The static permittivity and effective electron mass of 14 crystals that contain caesium were computed with VASP, using LDA, and are shown in the following table. Calculations of this kind do not show whether all of these crystals can be made, and some of them exist only on paper.

| crystal | structure | static relative permittivity | electron mass (mₑ) |
|---|---|---|---|
| CsK2Cl3 | C2/m | 9.2 | 0.40 |
| Cs2CdSe2O6 | R-3m | 8.1 | 0.62 |
| CsKO | half-Heusler | 11.2 | 0.35 |
| CsK3Cl4 | Im-3m | 9.0 | 0.39 |
| CsKHI | P4mm | 7.3 | 0.65 |
| Cs2LiYF6 | Fm-3m | 9.0 | 0.44 |
| Cs2KYF6 | Fm-3m | 20.0 | 0.45 |
| Cs2NaYF6 | Fm-3m | 8.4 | 0.43 |
| CsAsF6 | R-3 | 4.5 | 0.85 |
| Cs2ICl | R-3m | 5.4 | 0.34 |
| Cs2YAgF6 | Fm-3m | 12.3 | 0.47 |
| CsCaH3 | cubic perovskite | 9.8 | 0.41 |
| CsYTe2 | R-3m | 13.4 | 0.40 |
| Cs5KCl6 | C2/m | 10.0 | 0.48 |

For this set of crystals, the static permittivity and the effective electron mass appear to vary independently of each other. The 5 crystals that contain yttrium have a mean static permittivity of 12.6. For the others, the mean is 8.3. The series Cs2LiYF6 9.0, Cs2NaYF6 8.4, Cs2KYF6 20.0 replaces one element by the next heavier member of its group each time. The static permittivity goes up at some steps and down at others. The static permittivity ranges from 4.5 for CsAsF6 to 20.0 for Cs2KYF6.